## Crystals that contain oxygen: calculated volume per atom, effective electron mass and band gap

The volume per atom, effective electron mass and band gap of 10 crystals that contain oxygen were calculated with BLYP in VASP, and the results are collected in the following table.

```
crystal                    volume per atom (Å³)  electron mass (mₑ)  band gap (eV)
Si3SnO8 (Immm)                              9.4                0.33            3.0
ScAl3O6 (R3)                                9.7                2.98            5.0
Al3InO6 (R3)                               10.0                0.36            3.4
Al3BiO6 (R3)                               10.6                0.67            2.8
HfGeO4 (Cmmm)                              11.6                0.32            1.4
SnPbO3 (cubic perovskite)                  14.5                0.20            0.6
SrCaZr2O6 (P4/mmm)                         14.7                0.54            3.3
ScAlO3 (Cc)                                15.1                0.67            4.1
BaSrZr2O6 (P4/mmm)                         15.3                0.54            3.2
YAlO3 (Cc)                                 15.6                0.51            3.8
```

As a rule, though not without exceptions, a larger effective electron mass goes together with a larger band gap in this table. Al3BiO6 and Al3InO6 go against this tendency. Al3BiO6 has the larger effective electron mass (0.67 mₑ against 0.36 mₑ), yet its band gap is smaller: 2.8 eV against 3.4 eV. Of all the crystals in the table, ScAl3O6 has the largest effective electron mass, 2.98 mₑ, and SnPbO3 the smallest, 0.20 mₑ. We should expect the volumes from BLYP to be slightly too large and the densities correspondingly slightly too low.